We calculate the densities of states near the Fermi level of 13 crystals that contain nitrogen with r2SCAN+D3(BJ), using GPAW 26.7.0, and collect the results in the table below. Before these calculations, another method, PBE, relaxed the structures. Note the difference in origin: the calculations give the other values, while the formula gives the mean atomic mass.

| crystal | structure | DOS within 0.2 eV of the Fermi level (states/eV per atom) | mean atomic mass (u) |
|---|---|---|---|
| CdGeBiN | P3m1 | 0.13 | 102.01 |
| Li2PbSbN | P4/mmm | 0.62 | 71.37 |
| GaSbAsN | Pmm2 | 0.24 | 70.10 |
| GaInAsN | Pmm2 | 0.21 | 68.37 |
| Ga3As2N | P3m1 | 0.09 | 62.17 |
| Li2PbAsN | P4/mmm | 0.53 | 62.00 |
| AlGaSbN | R3m | 0.29 | 58.12 |
| Li2PbPN | P4/mmm | 0.48 | 53.21 |
| Ga3AsN2 | Imm2 | 0.03 | 52.02 |
| AlGa3As2N2 | P3m1 | 0.12 | 51.75 |
| AlGaAsN | R3m | 0.13 | 46.41 |
| GaN | WC type | 0.21 | 41.87 |
| Cu2NF | P-4m2 | 0.33 | 40.02 |

Of all entries, Li2PbSbN shows the highest density of states near the Fermi level (0.62 states/eV per atom) and Ga3AsN2 the lowest (0.03 states/eV per atom). This set of crystals shows no clear link between mean atomic mass and density of states near the Fermi level. Split the table into the 3 crystals that contain lead and the rest. The mean density of states near the Fermi level is 0.54 states/eV per atom in the first group and 0.18 states/eV per atom in the second. Not every crystal here is known to exist. Calculations of this kind do not show which ones can be made.